Formation energy and volume per atom across a set of crystals that contain sodium

For 11 crystals that contain sodium, we calculated the formation energy and volume per atom with SevenNet-0 in SevenNet 0.13.0, and the results are listed in the table. Do not confuse the mean atomic mass with the calculated values. It is taken from the formula.

```
crystal	structure	formation energy (eV/atom)	volume per atom (Å³)	mean atomic mass (u)
Na3ScI6	Fm-3m	-1.234	41.790	87.53
NaZnAs	P4/nmm	-0.434	20.675	54.43
NaFeSn	P6_3/mmc	0.342	20.165	65.85
Na6BrClO2	P4/mmm	-1.469	19.105	28.53
Na2PNO6	Pm	-1.487	14.630	18.70
Na2CuSbO4	P-6m2	-1.105	14.251	36.91
NaSrLaTeO6	F-43m	-2.206	13.656	47.31
Ba2NaLaTi4O12	P4/mmm	-3.087	12.540	41.00
Na2NbSbO6	R-3	-2.027	12.186	35.66
Na2Li2Ta3NbO12	R3	-2.641	11.755	44.38
NaTiO2	R3m	-2.459	10.967	25.71
```

The formation energy runs from -3.087 eV/atom for Ba2NaLaTi4O12 up to 0.342 eV/atom for NaFeSn. As a rule, the crystals with a larger volume per atom also have a higher formation energy, though the rule is not strict. The tendency does not hold everywhere. Take Na3ScI6 and NaFeSn: Na3ScI6 has the larger volume per atom, 41.790 Å³ against 20.165 Å³, but its formation energy of -1.234 eV/atom is lower than the 0.342 eV/atom of NaFeSn. Look also at Na6BrClO2 and Na2CuSbO4. The volume per atom is larger for Na6BrClO2, with 19.105 Å³ against 14.251 Å³ for Na2CuSbO4. The formation energy of Na6BrClO2, however, is lower: -1.469 eV/atom for Na6BrClO2 against -1.105 eV/atom for Na2CuSbO4. The mean formation energy is -2.060 eV/atom for the 8 crystals that contain oxygen and -0.442 eV/atom for all the others.